**Table of mean nearest-neighbour distance, formation energy and longitudinal speed of sound for crystals that contain barium**

Calculations with PET-MAD-S 1.6 in UPET gave mean nearest-neighbour distance, formation energy and longitudinal speed of sound for 14 crystals that contain barium, as tabulated below.

```
crystal	mean nearest-neighbour distance (Å)	formation energy (eV/atom)	longitudinal speed of sound (km/s)
Ba2ZnAsN (P2_1/m)	2.3500	-0.9717	3.84
BaScGeF (P4/nmm)	2.7128	-2.0939	4.17
Ba2Cd2BiAsF2 (P4mm)	2.7489	-2.0326	3.23
Ba4Y2ScInSe10 (Cm)	2.8288	-2.0958	3.48
BaSrBrN (R3m)	2.8400	-1.5612	3.92
Ba4H3Cl4F (I-42m)	2.8437	-2.3198	3.86
BaAgAs (P6_3/mmc)	2.9462	-0.9574	3.84
BaAlPb (P-6m2)	3.0951	-0.4687	3.35
BaSrGe6 (Fm-3m)	3.2105	-0.0191	3.92
BaSrMg2 (Cm)	3.4170	-0.0241	3.17
Ba2SbI (P4/mmm)	3.4713	-1.6765	3.14
RbBaI3 (Pnma)	3.5049	-2.1122	2.21
CsRb3Ba4I12 (Pm)	3.5126	-2.1178	2.19
CsRbBa2I6 (Pmn2_1)	3.5204	-2.1236	2.17
```

Crystals with a higher longitudinal speed of sound mostly have a smaller mean nearest-neighbour distance. The tendency does not hold for BaSrGe6 and Ba2Cd2BiAsF2. With longitudinal speed of sound values of 3.92 km/s and 3.23 km/s, the mean nearest-neighbour distance of BaSrGe6 is larger: 3.2105 Å against 2.7489 Å.

Of the crystals, 3 contain rubidium. Their longitudinal speed of sound averages 2.19 km/s, against 3.63 km/s for the remainder. Ba2Cd2BiAsF2 (longitudinal speed of sound 3.23 km/s, mean nearest-neighbour distance 2.7489 Å) and BaSrMg2 (longitudinal speed of sound 3.17 km/s, mean nearest-neighbour distance 3.4170 Å) match closely in longitudinal speed of sound but not in mean nearest-neighbour distance.